The unnamed code was used to calculate maximum atomic spin moment and density of states near the Fermi level at the r2SCAN level for 9 point defects in crystals that contain iron, and the table reports the values obtained. Atomic positions and cell parameters were taken from a preceding PBEsol relaxation.

| crystal | crystal structure | defect | max. spin moment of an atom (μB) | DOS within 0.4 eV of the Fermi level (states/eV per atom) |
|---|---|---|---|---|
| FeNi2Pt | Cmmm | 25% Pd | 3.250 | 0.740 |
| MnFe6Pt | P4/mmm | Pt vacancy, cell of 31 atoms | 3.204 | 0.720 |
| Fe7Co4Ni3 | P4/mmm | 14.3% Zn | 3.112 | 0.658 |
| MnFeCo2Ni4 | Pmm2 | 25% Cu | 3.467 | 0.656 |
| HfFeGe | P-62m | Ge vacancy (next to 6 Fe and 3 Hf), cell of 26 atoms | 2.291 | 0.568 |
| ZnFe2Ni3 | P4/mmm | 8.33% Pt | 2.974 | 0.548 |
| Fe6CoPt | R-3m | Pt vacancy, cell of 31 atoms | 3.032 | 0.435 |
| Cr2FeS4 | spinel | Ti-doped, cell of 28 atoms | 2.982 | 0.429 |
| FeP | Pnma | Fe vacancy, cell of 31 atoms | 1.127 | 0.201 |

Crystals with a larger maximum atomic spin moment mostly have a higher density of states near the Fermi level as well. The tendency does not hold for MnFeCo2Ni4 with 25% Cu compared with the Pt vacancy in MnFe6Pt. Although the maximum atomic spin moment of MnFeCo2Ni4 with 25% Cu is larger (3.467 μB against 3.204 μB), its density of states near the Fermi level, 0.656 states/eV per atom, is lower than the 0.720 states/eV per atom of the Pt vacancy in MnFe6Pt. The comparison of the Pt vacancy in Fe6CoPt with the Ge vacancy in HfFeGe gives a further deviation. Although the maximum atomic spin moment of the Pt vacancy in Fe6CoPt is larger (3.032 μB against 2.291 μB), the density of states near the Fermi level of the Pt vacancy in Fe6CoPt is lower (0.435 states/eV per atom against 0.568 states/eV per atom). Averaged over the 4 crystals that contain nickel, the maximum atomic spin moment is 3.201 μB. Averaged over the rest, it is 2.527 μB.